Crystals that contain oxygen: minimum direct gaps

The minimum direct gaps below were calculated for 8 crystals that contain oxygen with WC, using FLEUR. The structures used here were relaxed with HSE06 in advance. The mean atomic mass is not a calculated result. It follows from the formula.

```
crystal    structure  mean atomic mass (u)  minimum direct gap (eV)
MgSiO3          Cmcm                  20.1                      5.1
LiO         P4_2/mnm                  11.5                      3.7
NaGaO2          R-3m                  31.2                      3.4
LuAl2BiO6     P4/mmm                  53.4                      3.1
Sn2Bi2O7       Fd-3m                  69.8                      3.0
Ta2O5           Cmmm                  63.1                      2.8
SiPb6O8        F-43m                  93.3                      2.4
Zn2SeO         P-4m2                  56.4                      0.3
```

By and large, the crystals with the larger minimum direct gap are those with the lower mean atomic mass. Compare Sn2Bi2O7 with Zn2SeO. With 3.0 eV, Sn2Bi2O7 has the larger minimum direct gap (against 0.3 eV), yet its mean atomic mass of 69.8 u is higher than the 56.4 u of Zn2SeO. Of all entries, MgSiO3 has the largest minimum direct gap (5.1 eV) and Zn2SeO the smallest (0.3 eV).